The formation energy, density and mean nearest-neighbour distance of 18 crystals of space group I4mm follow. They were calculated with SIESTA, using AM05. The mass column needs no calculation. The formula fixes it.

| crystal | mean atomic mass (u) | formation energy (eV/atom) | density (g/cm³) | mean nearest-neighbour distance (Å) |
|---|---|---|---|---|
| NaLi2CuO2 | 22.1 | −1.3392 | 3.07 | 1.9424 |
| KLi2CuO2 | 24.8 | −1.2983 | 3.10 | 2.0111 |
| RbLi2CuO2 | 32.5 | −1.2511 | 3.87 | 2.0607 |
| Li2TlCuO2 | 52.3 | −1.1578 | 6.87 | 2.0488 |
| SrHfCuO4 | 56.2 | −2.4363 | 7.61 | 2.0544 |
| LaAl3Cu | 56.7 | −0.4323 | 4.91 | 2.5842 |
| LaAl3Ag | 65.5 | −0.4098 | 5.27 | 2.6895 |
| HfCuPbO4 | 73.3 | −1.8511 | 9.38 | 2.0733 |
| HfWS5 | 74.7 | −0.4684 | 3.67 | 2.2712 |
| HfSnPb2O6 | 80.8 | −1.9893 | 9.52 | 2.1560 |
| LaAl3Au | 83.4 | −0.6237 | 6.76 | 2.6679 |
| MgGa3Pt | 85.7 | −0.3884 | 8.05 | 2.5939 |
| WSiGe | 94.9 | −0.2219 | 11.11 | 2.6343 |
| SrGa3Pt | 98.4 | −0.6810 | 8.07 | 2.6595 |
| HfWSe5 | 108.2 | −0.1305 | 4.56 | 2.4006 |
| BaGa3Pt | 108.3 | −0.6661 | 8.38 | 2.7143 |
| LaGa3Pt | 108.6 | −0.8279 | 9.16 | 2.6258 |
| HfWSi | 130.1 | −0.2858 | 13.20 | 2.6917 |

There is a positive tendency. Where the density is higher, the mean atomic mass is mostly higher too. Not every pair fits. For HfCuPbO4 the density is 9.38 g/cm³ and the mean atomic mass is 73.3 u. For HfWSe5 they are 4.56 g/cm³ and 108.2 u. The mean atomic mass of HfCuPbO4 is lower, although its density is higher. HfWSe5 is less dense than HfCuPbO4 because its atoms take up more room. The volumes per atom are 39.4 Å³ and 13.0 Å³. This more than offsets the heavier atoms of HfWSe5. HfWSi has the highest density in the table, 13.20 g/cm³. NaLi2CuO2 has the lowest density, 3.07 g/cm³. Split the table. The 4 crystals that contain lithium average 4.23 g/cm³ in density. The others average 7.83 g/cm³. Series: LaAl3Cu 4.91 g/cm³, LaAl3Ag 5.27 g/cm³, LaAl3Au 6.76 g/cm³. One element is replaced by the next one down its group. Each time the density grows.